Volume per atom, density and formation energy of crystals of three elements

Using r2SCAN in VASP, we computed the volume per atom, density and formation energy of 6 crystals of three elements. The table summarizes what came out.

```
crystal,volume per atom (Å³),density (g/cm³),formation energy (eV/atom)
BaPdTe (I4_1md),29.6,6.95,-1.353
TiVO4 (Cm),11.7,3.86,-3.003
Rb2Pb3Bi (R-3m),37.1,7.48,-0.309
Ge6SeS5 (P2/m),20.0,4.67,-0.142
Si4GeSn3 (R3),23.3,4.82,0.318
SnPb3S4 (Pmm2),26.5,6.81,-0.606
```

Of the crystals listed, Rb2Pb3Bi has the highest density (7.48 g/cm³) and TiVO4 has the lowest density (3.86 g/cm³). Sorted by volume per atom, the crystals appear in exactly the same order as when sorted by density, without exception.